For 7 crystals that contain chlorine, the degree of spin polarisation near the Fermi level and density were calculated with PBE+D3(BJ) in VASP 6.6.1. The values are given below. Whether each of these crystals can actually be made is not established by such calculations, and some are known only on paper.

| crystal | degree of spin polarisation (%) | density (g/cm³) |
|---|---|---|
| VSbI4Cl4 (Pmmm) | 34.4 | 4.517 |
| VSeBrCl (Imm2) | 88.9 | 4.362 |
| VBrClO (Imm2) | 100.0 | 3.877 |
| ZnCu2Cl6 (C2/m) | 96.6 | 3.634 |
| TiCl2 (CdI2 type) | 13.6 | 3.477 |
| ScCuPCl (R3m) | 47.8 | 3.444 |
| TiCl3 (R-3) | 100.0 | 2.866 |

The degree of spin polarisation near the Fermi level is of no clear help in judging the density for these crystals. The density ranges from 2.866 g/cm³ for TiCl3 to 4.517 g/cm³ for VSbI4Cl4.